The table below listed the Young's modulus, minimum direct gap and elastic constant C44 of 8 crystals of space group P3m1 that contain sulfur, all calculated with rVV10 in the unnamed code.

```
crystal,Young's modulus (GPa),minimum direct gap (eV),C44 (GPa)
W4TeS7,93,0.79,14.44
Pt4SeS3O4,116,0.73,31.40
ZrSnSeS3,50,1.09,7.68
ScGeSb3S7,58,0.69,17.39
InGe2SbS5,50,0.77,19.21
HfSnSeS3,52,1.17,7.90
Ga3InS4,49,0.79,10.53
HgGeS,16,1.25,1.58
```

At one end of the range stood HgGeS, with a minimum direct gap of 1.25 eV, the largest minimum direct gap in the table. At the other end stood ScGeSb3S7, with 0.69 eV. The table showed a tendency for the elastic constant C44 to be lower in crystals whose minimum direct gap was larger. One exception was Pt4SeS3O4. Its minimum direct gap of 0.73 eV was larger than the 0.69 eV of ScGeSb3S7, but its elastic constant C44 of 31.40 GPa was higher than the 17.39 GPa of ScGeSb3S7.